**Table of work function, density of states near the Fermi level and surface energy for films with (010) faces**

Below are 6 films with (010) faces, each with its work function, density of states near the Fermi level and surface energy as calculated with LDA in VASP.

| crystal | crystal structure | film | work function (eV) | DOS within 0.2 eV of the Fermi level (states/eV per atom) | surface energy (J/m²) |
|---|---|---|---|---|---|
| TiTaNbMo3(010) | Cmm2 | 4.5 Å | 4.78 | 1.1 | 2.744 |
| WMoSi4(010) | Cmmm | 11.7 Å | 4.62 | 0.4 | 2.772 |
| Nb2AsP(010) | Imm2 | 5.1 Å | 4.65 | 0.9 | 2.917 |
| Pd2Pt4Ge3(010) | Amm2 | 11.6 Å | 5.37 | 0.3 | 1.701 |
| Li2CuO2(010) | Immm | 5.4 Å | 3.63 | 0.2 | 0.787 |
| AlCoNiAs(010) | Pmc2_1 | 17.1 Å | 4.76 | 0.4 | 2.411 |

The surface energy ranges from 0.787 J/m² for Li2CuO2(010) up to 2.917 J/m² for Nb2AsP(010). Crystals with a higher density of states near the Fermi level mostly have a higher surface energy too. TiTaNbMo3(010) and WMoSi4(010) go against this. TiTaNbMo3(010) has the higher density of states near the Fermi level, 1.1 states/eV per atom to 0.4 states/eV per atom, while its surface energy of 2.744 J/m² is lower than the 2.772 J/m² of WMoSi4(010).